Using UPET at the PET-OMAD-S level, we obtain the maximum zone-centre phonon frequencies without LO shift for 8 crystals that contain copper. The table below summarizes them. The mean atomic mass does not come from the calculations. It follows directly from the formula.

| crystal | max. phonon at Γ, no LO shift (cm⁻¹) | mean atomic mass (u) |
|---|---|---|
| Cu5AgSn2 (Pm) | 205 | 83 |
| AlCu (WC type) | 305 | 45 |
| CuS (P4_2/mmc) | 346 | 48 |
| Na3Cu3AsN (Pmmm) | 892 | 44 |
| Cu6AsP (P4/mmm) | 228 | 61 |
| LiCu4As2P (P4/mmm) | 546 | 55 |
| Hf3Ga2Cu4 (P-62m) | 233 | 103 |
| Ga2CuSiN4 (P-6m2) | 684 | 36 |

The table shows a general tendency for the mean atomic mass to drop as the maximum zone-centre phonon frequency without LO shift grows. Compare LiCu4As2P with AlCu. The maximum zone-centre phonon frequency without LO shift of LiCu4As2P is higher (546 cm⁻¹ against 305 cm⁻¹), while its mean atomic mass is higher (55 u against 45 u).